## Defect formation energy, maximum shift of a host atom, outward shift of the neighbours and maximum gap near the Fermi level of selenium vacancies

The values in the table are computed ones: the defect formation energy, maximum shift of a host atom, outward shift of the neighbours and maximum gap near the Fermi level of 8 selenium vacancies, from PBEsol runs in VASP.

| crystal | crystal structure | defect | defect formation energy (eV) | max. shift of a host atom (Å) | mean outward shift of neighbours (Å) | max. gap near the Fermi level (eV) |
|---|---|---|---|---|---|---|
| ZnCd3Se4 | P-43m | Se vacancy, cell of 31 atoms | 2.5 | 0.7 | -0.304 | 1.4 |
| Al3InHg2Se8 | C2 | Se vacancy (site 1 of 4), cell of 27 atoms | 2.2 | 1.5 | -0.275 | 1.3 |
| Zn2CdSeS2 | P3m1 | Se vacancy, cell of 23 atoms | 3.5 | 0.8 | -0.141 | 1.2 |
| Zn4CdSe5 | R3m | Se vacancy (site 3 of 5), cell of 29 atoms | 3.6 | 0.6 | -0.281 | 1.0 |
| ZnCd5Te3Se3 | Cm | Se vacancy (site 2 of 3), cell of 35 atoms | 2.6 | 0.8 | -0.250 | 0.8 |
| ZrSe2 | P2_1/c | Se vacancy (4-fold site), cell of 23 atoms | 1.1 | 0.3 | 0.162 | 0.6 |
| KFeSe2 | C2/c | Se vacancy, cell of 31 atoms | 2.1 | 0.3 | 0.277 | 0.3 |
| Sb4Se5S | – | Se vacancy (site 2 of 3), sheet, cell of 19 atoms | 1.3 | 0.1 | -0.068 | 0.3 |

Averaged over the 4 crystals that contain cadmium, the maximum gap near the Fermi level is 1.1 eV. For the remaining crystals the average is 0.6 eV. Crystals with a larger outward shift of the neighbours tend to have a smaller maximum gap near the Fermi level, though this is not a strict rule. Compare the Se vacancy in Al3InHg2Se8 with the Se vacancy in Zn4CdSe5. Although the Se vacancy in Al3InHg2Se8 has a larger outward shift of the neighbours (-0.275 Å versus -0.281 Å), its maximum gap near the Fermi level is larger (1.3 eV versus 1.0 eV). These are neutral defects. Their energies are taken relative to the pure elements, with which atoms are exchanged.